We now look at 7 crystals of space group P3_121. Their minimum direct gaps, as given below, come from r2SCAN calculations carried out in VASP 6.6.1. We take the crystal structures as relaxed earlier with PBE. We should keep in mind that the mean atomic mass comes from the formula alone, not from the calculations.

| crystal | mean atomic mass (u) | minimum direct gap (eV) |
|---|---|---|
| Te | 128 | 0.34 |
| GaBiO4 | 57 | 1.37 |
| GaAsO4 | 35 | 3.72 |
| AlAsO4 | 28 | 4.44 |
| AlPO4 | 20 | 6.36 |
| SiO2 | 20 | 6.51 |
| AlNO4 | 17 | 6.11 |

SiO2 has the largest minimum direct gap of the table, 6.51 eV. At the other end is Te, with 0.34 eV. Crystals with a higher mean atomic mass mostly have a smaller minimum direct gap, although this is a tendency rather than a strict rule.

Not every pair follows this. Although SiO2 has a higher mean atomic mass than AlNO4 (20 u against 17 u), its minimum direct gap is larger (6.51 eV against 6.11 eV). The mean minimum direct gap is 5.64 eV among the 3 crystals that contain aluminium and 2.98 eV among the rest.